**Crystals that contain nitrogen, calculated mean nearest-neighbour distance, effective hole mass and effective electron mass**

This record gives calculated mean nearest-neighbour distance, effective hole mass and effective electron mass for 8 crystals that contain nitrogen. The calculations were run in SIESTA with LDA.

| crystal | structure | mean nearest-neighbour distance (Å) | hole mass (mₑ) | electron mass (mₑ) |
|---|---|---|---|---|
| Na2SbPN4 | I-4 | 1.8839 | 1.57 | 0.42 |
| In3BN4 | P3m1 | 1.9259 | 0.15 | 0.07 |
| GaInN2 | Cm | 1.9888 | 0.23 | 0.09 |
| Sc2ZnSnN4 | Pm | 2.0408 | 1.60 | 0.20 |
| Sc4InN5 | Immm | 2.2025 | 0.42 | 0.28 |
| NaSbN2 | R-3m | 2.2528 | 1.66 | 0.18 |
| ScInN2 | P-3m1 | 2.2554 | 0.41 | 0.37 |
| ZrIN | Pmmn | 2.3936 | 0.34 | 0.36 |

The upper end of the mean nearest-neighbour distance range was 2.3936 Å, for ZrIN. The lower end was 1.8839 Å, for Na2SbPN4. No clear relation between the mean nearest-neighbour distance and the effective electron mass was found in this table. NaSbN2 and ScInN2 had nearly the same mean nearest-neighbour distance (2.2528 Å and 2.2554 Å) but clearly different effective electron mass: 0.18 mₑ against 0.37 mₑ.